The following table collects calculated values of the gap between filled and empty levels and maximum atomic spin moment for 9 point defects in crystals that contain cadmium. Each value was obtained with WC, as implemented in SIESTA 5.4.2. Before these calculations, all structures were relaxed with PBE.

```
crystal     crystal structure                                                                                     defect  gap between filled and empty levels (eV)  max. spin moment of an atom (μB)
Mn3Cd2O8               P6_3mc                                        O vacancy (next to 1 Cd and 3 Mn), cell of 25 atoms                                     0.521                              2.78
BaCd2SeC                 P3m1  Se-on-Cd antisite (7-fold site), −1% biaxial strain in the (0001) plane, cell of 30 atoms                                     0.045                              1.10
Ca2CdHgS4                P3m1                                                                                    6.25% P                                     0.157                              0.73
Zn3Cd2O5                   Cm                                                                  N-doped, cell of 30 atoms                                     0.041                              0.60
CaCdF4                   R-3m                                                                 Au-doped, cell of 24 atoms                                     0.747                              0.60
Mg2ZnCdO4                P3m1                                                               Zn vacancy, cell of 31 atoms                                     0.000                              0.44
Cd2SeSO8                   Pm                                                 Cd vacancy (site 2 of 2), cell of 23 atoms                                     0.000                              0.44
CdSnO3                   C2/m                                                               Cd vacancy, cell of 29 atoms                                     0.000                              0.42
Cd4Hg2Te5S               P3m1                                                 Cd vacancy (site 4 of 4), cell of 35 atoms                                     0.000                              0.00
```

The maximum atomic spin moment and the gap between filled and empty levels tend to increase together. The tendency does not hold for the Se-on-Cd antisite in BaCd2SeC and Au-doped CaCdF4. Of the two, the Se-on-Cd antisite in BaCd2SeC has the larger maximum atomic spin moment, at 1.10 μB compared with 0.60 μB. Its gap between filled and empty levels, however, is smaller: 0.045 eV compared with 0.747 eV. The maximum atomic spin moment ranges from 0.00 μB for the Cd vacancy in Cd4Hg2Te5S to 2.78 μB for the O vacancy in Mn3Cd2O8.